Calculated density and formation energy for 18 crystals that contain arsenic are tabulated here. Method: PBEsol+D3(BJ), program: SIESTA 5.4.2. Unlike the other columns, the mean atomic mass needs no calculation: the formula fixes it.

\begin{tabular}{lrrr}
\hline
crystal & density (g/cm³) & formation energy (eV/atom) & mean atomic mass (u) \\
\hline
Ga4SbAsP2 (R3m) & 4.95 & -0.213 & 67.19 \\
Al4GaAs3N2 (I-4m2) & 4.20 & -0.470 & 43.04 \\
In3As2P (Imm2) & 5.40 & -0.151 & 87.55 \\
AlGa6As5N2 (Cm) & 5.40 & -0.300 & 60.57 \\
MgGeAs2 (I-42d) & 4.21 & -0.180 & 61.69 \\
Al5As4N (R3m) & 3.72 & -0.381 & 44.86 \\
AlGa6As5P2 (Cm) & 4.80 & -0.317 & 62.99 \\
ZnAlAsSe (R3m) & 4.55 & -0.448 & 61.56 \\
Al4Sb2AsP (Pm) & 3.82 & -0.213 & 57.17 \\
GaIn4Sb2As3 (Cm) & 5.71 & -0.098 & 99.73 \\
AlCdAsSe (R3m) & 4.93 & -0.428 & 73.32 \\
Al5As2P3 (I-4m2) & 2.96 & -0.451 & 37.77 \\
Al4GaAs3P2 (I-4m2) & 3.56 & -0.396 & 46.44 \\
Cd2AsBr (P3m1) & 5.39 & -0.249 & 94.91 \\
In4Sb2AsP (Pm) & 5.59 & -0.054 & 101.09 \\
AlIn5As6 (P3m1) & 5.40 & -0.174 & 87.55 \\
ZnGeAs2 (I-42d) & 5.40 & -0.041 & 71.96 \\
Zn2AsBr (R3m) & 4.98 & -0.232 & 71.40 \\
\hline
\end{tabular}

As a rule, though not without exceptions, a crystal with a higher mean atomic mass also has a higher density. The comparison between AlCdAsSe and AlGa6As5N2 breaks the pattern. The mean atomic mass is 73.32 u for AlCdAsSe and 60.57 u for AlGa6As5N2, but the density of AlCdAsSe, 4.93 g/cm³, is lower than the 5.40 g/cm³ found for AlGa6As5N2. Density equals mean atomic mass over volume per atom. AlCdAsSe has heavier atoms than AlGa6As5N2, but they take up 24.71 Å³ against 18.61 Å³, and that is why AlCdAsSe ends up less dense. Mean density: 5.53 g/cm³ for the 4 crystals that contain indium, 4.49 g/cm³ for the rest.